### Results for crystals of space group P4/mmm: formation energy, density and volume per atom

This table covers 6 crystals of space group P4/mmm. For each of them it gives the formation energy, density and volume per atom. The values come from LDA calculations run in VASP.

| crystal | formation energy (eV/atom) | density (g/cm³) | volume per atom (Å³) |
|---|---|---|---|
| La2AlRuO6 | −3.096 | 7.5 | 11.1 |
| LaYBi2Se4 | −0.990 | 7.5 | 26.5 |
| VW2MoSi8 | −0.493 | 7.9 | 13.0 |
| Mn6ZnCuN2 | −0.296 | 8.1 | 10.0 |
| NbMo | 0.203 | 9.6 | 16.4 |
| MnFeCo6 | −0.002 | 9.9 | 9.8 |

Where the formation energy is higher, the density is mostly higher too. Compare NbMo with MnFeCo6. NbMo has the higher formation energy of the two, 0.203 eV/atom against −0.002 eV/atom. Its density is still lower, 9.6 g/cm³ against 9.9 g/cm³. This pair is an exception.